All values of longitudinal speed of sound, maximum zone-centre phonon frequency without LO shift and density in the table refer to 17 crystals that contain cerium and were computed with UPET at the PET-OMat-S level.

| crystal | longitudinal speed of sound (km/s) | max. phonon at Γ, no LO shift (cm⁻¹) | density (g/cm³) |
|---|---|---|---|
| CePt (CsCl type) | 2.9 | 82.0 | 12.200 |
| LiCeBi (half-Heusler) | 3.2 | 330.2 | 7.263 |
| CeCuBi (half-Heusler) | 3.3 | 144.1 | 8.806 |
| Ce2GaSb4As (I4mm) | 3.4 | 150.9 | 7.568 |
| LiCe2ZnIn2 (P-6m2) | 3.6 | 325.8 | 6.811 |
| CeFeRu (Imma) | 3.8 | 264.4 | 9.666 |
| CeCoRu (Imma) | 3.8 | 255.7 | 10.131 |
| CeCrRu (Imma) | 4.0 | 234.4 | 9.421 |
| CeDyFe2Si2 (P4mm) | 4.6 | 378.0 | 7.305 |
| Ce2AsN (R-3m) | 4.7 | 264.2 | 7.418 |
| CeNi2SiGe (I4mm) | 5.0 | 338.5 | 7.402 |
| Ce2Pt3Ru3B4 (P6/mmm) | 5.1 | 657.5 | 12.076 |
| LaCeAl2Si2 (Imm2) | 5.5 | 424.8 | 4.851 |
| CeAl3NiPd (P6_3/mmc) | 5.6 | 441.6 | 6.190 |
| CeHfN2 (P4/mmm) | 5.6 | 449.1 | 10.434 |
| Ce2AlFeO6 (P4/mmm) | 5.9 | 690.7 | 6.701 |
| CeO2 (fluorite) | 6.2 | 416.0 | 7.011 |

Among the crystals in the table, CeO2 has the highest longitudinal speed of sound (6.2 km/s), whereas CePt has the lowest (2.9 km/s). Across the table, the longitudinal speed of sound generally follows the maximum zone-centre phonon frequency without LO shift: where the maximum zone-centre phonon frequency without LO shift is higher, the longitudinal speed of sound is usually higher too. This trend does not hold for every pair, however. Of LiCeBi and CeCrRu, LiCeBi has the higher maximum zone-centre phonon frequency without LO shift (330.2 cm⁻¹ against 234.4 cm⁻¹), yet its longitudinal speed of sound (3.2 km/s) is lower than that of CeCrRu (4.0 km/s). A further exception concerns Ce2Pt3Ru3B4 and CeO2: although Ce2Pt3Ru3B4 has the higher maximum zone-centre phonon frequency without LO shift (657.5 cm⁻¹ against 416.0 cm⁻¹), its longitudinal speed of sound of 5.1 km/s is lower than the 6.2 km/s found for CeO2.